The table lists the defect formation energy, gap between filled and empty levels and maximum shift of a host atom of 10 point defects in crystals that contain oxygen, calculated with PBE in VASP 6.6.1.

| crystal | crystal structure | defect | defect formation energy (eV) | gap between filled and empty levels (eV) | max. shift of a host atom (Å) |
|---|---|---|---|---|---|
| AlGaO3 | Cm | Al-on-Ga antisite (4-fold site), cell of 30 atoms | -2.930 | 3.137 | 0.07 |
| La2O3 | P-3m1 | La interstitial, +2% biaxial strain in the (0001) plane, cell of 31 atoms | 13.124 | 0.000 | 0.32 |
| LaScAl2O6 | Imm2 | Sc-on-La antisite, cell of 40 atoms | 0.764 | 3.606 | 0.37 |
| ScAlO3 | R3c | Sc-on-Al antisite, cell of 40 atoms | -0.726 | 4.480 | 0.14 |
| ScZnInO4 | Imma | Zn-on-Sc antisite, cell of 28 atoms | 6.860 | 0.000 | 0.04 |
| Mg5ZnO6 | P-6m2 | O vacancy (site 4 of 4), cell of 35 atoms | 4.436 | 2.289 | 0.21 |
| TiMnO3 | R3c | Mn vacancy, cell of 39 atoms | 1.190 | 0.210 | 0.24 |
| MgGaInO4 | R3m | Mg vacancy, cell of 27 atoms | 8.814 | 0.000 | 0.18 |
| LiAg3O2 | Ibam | Li-on-Ag antisite (8-fold site), cell of 24 atoms | -2.186 | 0.797 | 0.23 |
| MgZnCdO3 | P3m1 | O vacancy (next to 1 Mg and 3 Zn), cell of 23 atoms | 4.351 | 0.146 | 0.05 |

The gap between filled and empty levels and the maximum shift of a host atom of these crystals do not appear to be related in any systematic way. The maximum shift of a host atom ranges from 0.04 Å for the Zn-on-Sc antisite in ScZnInO4 to 0.37 Å for the Sc-on-La antisite in LaScAl2O6. The 3 crystals that contain zinc have a mean maximum shift of a host atom of 0.10 Å, compared with 0.22 Å for the rest. The defect energies refer to neutral defects and to atoms exchanged with the pure elements.